This table holds calculated values, not measured ones: the band gaps of 11 crystals that contain chlorine, obtained with LDA in Elk. All structures come from an earlier relaxation with PBE. The column for mean atomic mass needs no calculation. It follows from the formula of each crystal.

| crystal | structure | mean atomic mass (u) | band gap (eV) |
|---|---|---|---|
| Cd2AsCl | P3m1 | 83.8 | 0.00 |
| NaCl | P6_3/mmc | 29.2 | 4.35 |
| Li4BrCl3 | Cmmm | 26.8 | 5.10 |
| YClO | P4/nmm | 46.8 | 4.95 |
| CuCl | zinc blende | 49.5 | 0.37 |
| Ba3CaCl8 | Pm-3m | 61.3 | 4.37 |
| Na3I2Cl | P-3m1 | 59.7 | 2.96 |
| AgCl | wurtzite | 71.7 | 1.00 |
| Cs2SnCl6 | Fm-3m | 66.4 | 2.42 |
| AlCl3 | R-3c | 33.3 | 3.00 |
| TlCl | rock salt | 119.9 | 2.28 |

A higher mean atomic mass usually goes with a smaller band gap here. Cs2SnCl6 and CuCl go against this: with 66.4 u against 49.5 u, Cs2SnCl6 has the higher mean atomic mass, while its band gap (2.42 eV) is larger than that of CuCl (0.37 eV).

Comparing YClO with NaCl gives another exception. With 46.8 u against 29.2 u, the mean atomic mass of YClO is higher, whereas its band gap is larger: 4.95 eV against 4.35 eV. The band gap ranges from 0.00 eV for Cd2AsCl to 5.10 eV for Li4BrCl3.